# Crystals of three elements: effective electron mass, effective hole mass and band gap

The table lists effective electron mass, effective hole mass and band gap for 13 crystals of three elements, calculated with revTPSS in VASP 6.6.1. Lattice parameters and atomic positions come from an earlier relaxation with PBEsol. Mean atomic mass: obtained from the formula, not computed.

```
crystal,mean atomic mass (u),electron mass (mₑ),hole mass (mₑ),band gap (eV)
AlIn2As3 (Imm2),80,0.04,0.1,0.55
Cd5Se2S3 (R3m),82,0.11,0.3,0.90
Al5SbAs4 (R3m),56,0.31,0.3,0.58
InAlN2 (P-4m2),42,0.14,0.3,1.04
Zn2SeS (Cm),60,0.15,0.4,1.88
Sc3InN4 (C2/m),38,0.36,0.4,0.70
YAl4N5 (I4/m),27,0.38,0.5,2.39
ZnBeS2 (P6_3mc),35,0.40,0.6,2.91
FeTeS (Pmn2_1),72,0.41,0.6,0.43
Si5SnC6 (R3),28,0.37,0.6,2.20
MgSn3O4 (Pm),56,0.94,0.9,0.95
CsCu2I3 (Cmcm),107,0.27,1.3,2.42
LiNbCl6 (R-3),39,1.58,1.4,2.21
```

Crystals with a larger effective hole mass tend to have a larger effective electron mass. Against the trend, CsCu2I3, although its effective hole mass (1.3 mₑ) is larger than that of YAl4N5 (0.5 mₑ), has an effective electron mass of 0.27 mₑ, which is smaller than the 0.38 mₑ of YAl4N5. Of all entries, LiNbCl6 has the largest effective electron mass, 1.58 mₑ, and AlIn2As3 the smallest effective electron mass, 0.04 mₑ.